This table lists 10 point defects in crystals that contain rubidium with their maximum gap near the Fermi level and maximum atomic spin moment. All values were calculated with PBE in VASP 6.6.1.

```
crystal      crystal structure                             defect  max. gap near the Fermi level (eV)  max. spin moment of an atom (μB)
RbVCl3                P6_3/mmc                            5.56% S                               0.259                               2.6
CsRbGeF6                 F-43m       Cs vacancy, cell of 35 atoms                               6.018                               0.0
Rb2SnF6                    P-3        F vacancy, cell of 26 atoms                               3.019                               0.4
Rb2TeCl6                 Fm-3m  Cl interstitial, cell of 37 atoms                               1.691                               0.4
RbNiCl3               P6_3/mmc       Rb vacancy, cell of 29 atoms                               0.961                               1.3
Rb3Mn2Cl7               I4/mmm  Mn interstitial, cell of 25 atoms                               0.947                               4.4
Rb2CaMgF6                Fm-3m        F vacancy, cell of 29 atoms                               4.949                               0.1
Rb3NaMg4F12              Im-3m  Cu interstitial, cell of 41 atoms                               1.496                               0.3
Rb2MnS2                   Ibam                             25% Ba                               0.551                               3.9
RbMgF3        cubic perovskite       Mg vacancy, cell of 34 atoms                               7.231                               0.2
```

The largest maximum gap near the Fermi level in the table belongs to the Mg vacancy in RbMgF3, at 7.231 eV, and the smallest to RbVCl3 with 5.56% S, at 0.259 eV. Sorting by maximum gap near the Fermi level brings out a trend: the maximum atomic spin moment is mostly smaller where the maximum gap near the Fermi level is larger, even if not in every case.

Not every pair follows this. The Mn interstitial in Rb3Mn2Cl7 has a larger maximum gap near the Fermi level than RbVCl3 with 5.56% S, 0.947 eV against 0.259 eV, yet its maximum atomic spin moment is larger: 4.4 μB against 2.6 μB. Of the entries, 5 contain fluorine. Their mean maximum gap near the Fermi level is 4.543 eV, while the remaining crystals average 0.882 eV.